### Formation energy, volume per atom and effective hole mass of crystals that contain antimony

Below are calculated values of the formation energy, volume per atom and effective hole mass for 11 crystals that contain antimony, obtained with PBE in SIESTA.

| crystal | structure | formation energy (eV/atom) | volume per atom (Å³) | hole mass (mₑ) |
|---|---|---|---|---|
| AlGa2SbAs2 | Imm2 | -0.3039 | 26.193 | 0.07 |
| Rb2LuYMg8Sb8 | C2/m | -0.5547 | 30.225 | 0.19 |
| Al3InSb2P2 | R3m | -0.2807 | 27.058 | 0.20 |
| AlB5Sb6 | Cm | 0.3609 | 20.540 | 0.21 |
| Al3Sb2P | I-4m2 | -0.2848 | 26.983 | 0.21 |
| BaIn2SbP | P6_3mc | -0.5550 | 33.069 | 0.25 |
| Cs2AgSbI6 | Fm-3m | -1.1143 | 44.900 | 0.33 |
| Cs2AgSbBr6 | Fm-3m | -1.3309 | 36.905 | 0.38 |
| LaZn2SbO6 | R-3 | -1.9057 | 14.140 | 1.65 |
| LaCd2SbO6 | R-3 | -1.7373 | 14.774 | 1.99 |
| LaMg2SbO6 | R-3 | -2.3220 | 13.559 | 2.24 |

The formation energy is highest for AlB5Sb6 (0.3609 eV/atom) and lowest for LaMg2SbO6 (-2.3220 eV/atom). As a rule, though not in every case, the crystals with a larger effective hole mass are those with a lower formation energy. A counterexample is AlB5Sb6, whose effective hole mass (0.21 mₑ) is larger than that of AlGa2SbAs2 (0.07 mₑ) but whose formation energy (0.3609 eV/atom) is higher than the value for AlGa2SbAs2 (-0.3039 eV/atom). Averaged over the 3 crystals that contain lanthanum, the formation energy is -1.9883 eV/atom, whereas the remaining crystals average -0.5079 eV/atom.